# Films that contain silicon: surface energy and mean nearest-neighbour distance

Here are 13 films that contain silicon with their surface energy and mean nearest-neighbour distance. The values come from PET-OMAD-S calculations run in UPET.

<table>
<tr><th>crystal</th><th>crystal structure</th><th>film</th><th>surface energy (J/m²)</th><th>mean nearest-neighbour distance (Å)</th></tr>
<tr><td>CoNiSi2(100)</td><td>Pmn2_1</td><td>7.9 Å</td><td>2.3</td><td>2.2287</td></tr>
<tr><td>PtIrSi2(010)</td><td>Pmc2_1</td><td>6.0 Å</td><td>2.1</td><td>2.3148</td></tr>
<tr><td>PtSi(100)</td><td>Pnma</td><td>11.1 Å</td><td>1.6</td><td>2.3931</td></tr>
<tr><td>Pt2SiGe(010)</td><td>Pmc2_1</td><td>12.2 Å</td><td>1.9</td><td>2.4074</td></tr>
<tr><td>HfTiSi2(100)</td><td>Pmn2_1</td><td>5.5 Å</td><td>2.0</td><td>2.4870</td></tr>
<tr><td>ZrHfSi4(010)</td><td>Amm2</td><td>7.4 Å</td><td>2.0</td><td>2.5084</td></tr>
<tr><td>W3Si5Ge(100)</td><td>Fmm2</td><td>9.1 Å</td><td>2.1</td><td>2.5352</td></tr>
<tr><td>W2Si3Ge(010)</td><td>Amm2</td><td>9.1 Å</td><td>2.1</td><td>2.5406</td></tr>
<tr><td>ScSi(001)</td><td>Cmcm</td><td>10.9 Å</td><td>1.6</td><td>2.5580</td></tr>
<tr><td>SrAl2Si2(10-11)</td><td>P-3m1</td><td>6.5 Å</td><td>1.0</td><td>2.5744</td></tr>
<tr><td>Zr2SiGe(010)</td><td>P2_1/m</td><td>5.8 Å</td><td>1.8</td><td>2.5801</td></tr>
<tr><td>Ta3Si2Ge4(001)</td><td>C222</td><td>20.0 Å</td><td>1.6</td><td>2.5962</td></tr>
<tr><td>LaSi(010)</td><td>Pnma</td><td>4.0 Å</td><td>0.9</td><td>2.6647</td></tr>
</table>

Surface energy and mean nearest-neighbour distance tend to move in opposite directions here. The crystals with a higher surface energy mostly show a smaller mean nearest-neighbour distance. W2Si3Ge(010) and PtSi(100) go against this. W2Si3Ge(010) has the higher surface energy of the two (2.1 J/m² against 1.6 J/m²), yet its mean nearest-neighbour distance is larger: 2.5406 Å against 2.3931 Å. The largest mean nearest-neighbour distance belongs to LaSi(010) (2.6647 Å), the smallest to CoNiSi2(100) (2.2287 Å).